**Calculated mean nearest-neighbour distances for crystals of space group P4/mmm that contain oxygen**

Calculations with PET-OMat-S in UPET give the mean nearest-neighbour distances shown here. The set holds 9 crystals of space group P4/mmm that contain oxygen. The formula fixes the mean atomic mass. It is not an output of the calculations.

```
crystal     mean atomic mass (u)  mean nearest-neighbour distance (Å)
La3Al2RuO9                  47.7                                 2.07
HfSnSO2                     72.3                                 2.33
La3TiAl2O9                  44.2                                 2.07
BaCrO2                      55.3                                 2.26
Sr2Ti3PbO9                  44.7                                 2.13
BaZr2PbO6                   62.3                                 2.27
Ba3CdP2O                    86.0                                 2.59
TaRuPb2O6                   79.2                                 2.14
SrCaAl2O6                   27.8                                 2.05
```

In most cases, the mean atomic mass is higher when the mean nearest-neighbour distance is larger. This is a tendency, not a law. Not every crystal fits. BaZr2PbO6 has a larger mean nearest-neighbour distance than TaRuPb2O6 (2.27 Å against 2.14 Å), but a lower mean atomic mass (62.3 u against 79.2 u). Sr2Ti3PbO9 and TaRuPb2O6 have nearly the same mean nearest-neighbour distance, 2.13 Å and 2.14 Å. Their mean atomic mass differs clearly: 44.7 u against 79.2 u.